Please find below the formation energy, linear thermal expansion coefficient at 300 K, elastic constant C11 and elastic constant C12 of 10 crystals of space group R3m, which I calculated with PET-OMAD-S in UPET.

```
crystal    formation energy (eV/atom)  linear thermal expansion at 300 K (×10⁻⁶/K)  C11 (GPa)  C12 (GPa)
In4SbAs2P                      -0.142                                         5.13       86.9         35
Al4SbAs2P                      -0.350                                         4.75      112.9         43
InBAsN                         -0.135                                         8.23      211.0         67
CdGeN2                          0.199                                         6.11      176.2         80
ScGaAsP                        -0.575                                         2.50       88.7         46
InBSbN                          0.048                                         7.96      173.7         62
Ga4SbAs2P                      -0.251                                         6.31      112.8         37
AlBSb2                          0.306                                         3.68      107.2         37
MgGeN2                         -0.491                                         5.74      249.4         98
InAlSb2                        -0.084                                         1.46       84.1         30
```

- The linear thermal expansion coefficient at 300 K and the elastic constant C11 tend to rise together: crystals with a larger linear thermal expansion coefficient at 300 K mostly show a higher elastic constant C11.
- This does not hold for InBSbN and MgGeN2. The linear thermal expansion coefficient at 300 K of InBSbN is larger, at 7.96 ×10⁻⁶/K against 5.74 ×10⁻⁶/K, but its elastic constant C11 is lower, at 173.7 GPa against 249.4 GPa.
- Taking separately the 4 crystals that contain nitrogen, I find a mean linear thermal expansion coefficient at 300 K of 7.01 ×10⁻⁶/K, compared with 3.97 ×10⁻⁶/K for the other crystals.
- In the table, InBAsN has the largest linear thermal expansion coefficient at 300 K and InAlSb2 the smallest linear thermal expansion coefficient at 300 K, with values of 8.23 ×10⁻⁶/K and 1.46 ×10⁻⁶/K respectively.